# Films with (110) faces: work function and density of states near the Fermi level

Below are the work function and density of states near the Fermi level of 12 films with (110) faces. All values were calculated with rev-vdW-DF2 using CP2K.

| crystal | crystal structure | film | work function (eV) | DOS within 0.2 eV of the Fermi level (states/eV per atom) |
|---|---|---|---|---|
| ScAg(110) | – | 10 Å, Sc at the surface | 3.8 | 1.1 |
| Ti2AlCu(110) | Pmmm | 6.9 Å | 4.4 | 1.1 |
| Hf2CN(110) | P4/mmm | 4.5 Å | 2.8 | 0.3 |
| ScZnAg2(110) | – | 10 Å, Zn at the surface | 4.3 | 0.5 |
| WSiGe(110) | I4mm | 18.4 Å | 4.6 | 0.5 |
| ZrAl2Ru3(110) | – | 12 Å, Zr at the surface | 4.6 | 0.8 |
| LiScAg2(110) | – | 10 Å, Li at the surface | 3.6 | 0.6 |
| CaHg(110) | CsCl type | 10.5 Å | 3.3 | 0.7 |
| HfTiN2(110) | P4/mmm | 4.4 Å | 2.8 | 0.6 |
| InP(110) | rock salt | 7.8 Å | 5.1 | 0.4 |
| TiNbGa2(110) | Pmmm | 9.1 Å | 4.9 | 0.9 |
| W(110) | bcc | 11.2 Å | 5.0 | 0.7 |

There is no clear link between density of states near the Fermi level and work function among these crystals.